The table lists the density, minimum direct gap and volume per atom of 9 crystals that contain tin, calculated with PBEsol in VASP. The mean atomic mass is not a calculated result. It follows from the chemical formula.

```
crystal,mean atomic mass (u),density (g/cm³),minimum direct gap (eV),volume per atom (Å³)
HfSnPb2O6 (Amm2),81,9.7,2.33,13.86
CsSnBrCl2 (P4/mmm),80,3.8,0.23,35.09
HfCd2Cu4SnS8 (Amm2),65,5.2,0.40,20.62
SnClF (P6_3/mmc),58,3.1,2.38,31.07
Hf4Si2GeSnO16 (P-4m2),51,7.3,3.68,11.48
Sr3ZrSn2O9 (P4/mmm),49,6.0,2.23,13.67
KBaNbSnO6 (F-43m),48,6.0,3.23,13.36
SrCaSn2O6 (I-42m),46,5.9,2.04,12.91
Si2SnN4 (P2_1/m),33,4.4,2.30,12.33
```

Most crystals with a larger volume per atom also have a higher mean atomic mass, with some exceptions. SnClF and HfSnPb2O6 go against this. SnClF has the larger volume per atom (31.07 Å³ against 13.86 Å³), yet its mean atomic mass, 58 u, is lower than that of HfSnPb2O6, 81 u. No crystal in the table exceeds the volume per atom of CsSnBrCl2, 35.09 Å³, and none falls below that of Hf4Si2GeSnO16, 11.48 Å³.